**Results for crystals that contain sulfur: effective hole mass, bulk modulus and mean nearest-neighbour distance**

This table covers 12 crystals that contain sulfur. The effective hole mass, bulk modulus and mean nearest-neighbour distance shown for each were computed with LDA, and the runs were done in CP2K 2026.2.

| crystal | hole mass (mₑ) | bulk modulus (GPa) | mean nearest-neighbour distance (Å) |
|---|---|---|---|
| GaS (P6_3/mmc) | 0.36 | 38.9 | 2.31 |
| GaCuTeS (Cc) | 0.21 | 74.5 | 2.34 |
| AlGaS3 (R3c) | 0.58 | 103.8 | 2.36 |
| Ga3InS4 (P3m1) | 0.33 | 37.5 | 2.36 |
| Al2Si2TeS (P2/m) | 0.35 | 37.4 | 2.37 |
| AlInS3 (P6_3/mmc) | 0.73 | 89.3 | 2.40 |
| AlGaIn2S6 (R3) | 0.62 | 94.1 | 2.43 |
| GeSnS2 (Pm) | 0.24 | 47.0 | 2.46 |
| MgHgS2 (R3m) | 0.21 | 60.9 | 2.47 |
| Mg2HgSeS2 (P3m1) | 0.26 | 55.8 | 2.48 |
| CdS (zinc blende) | 0.23 | 64.3 | 2.51 |
| In2TeS (Pmn2_1) | 0.41 | 32.2 | 2.61 |

- The bulk modulus is highest for AlGaS3, with 103.8 GPa, and lowest for In2TeS, with 32.2 GPa.
- In this table there is no clear relation between the effective hole mass and the bulk modulus.
- Taking only the 4 crystals that contain aluminium, the mean bulk modulus is 81.1 GPa. The remaining crystals average 51.4 GPa.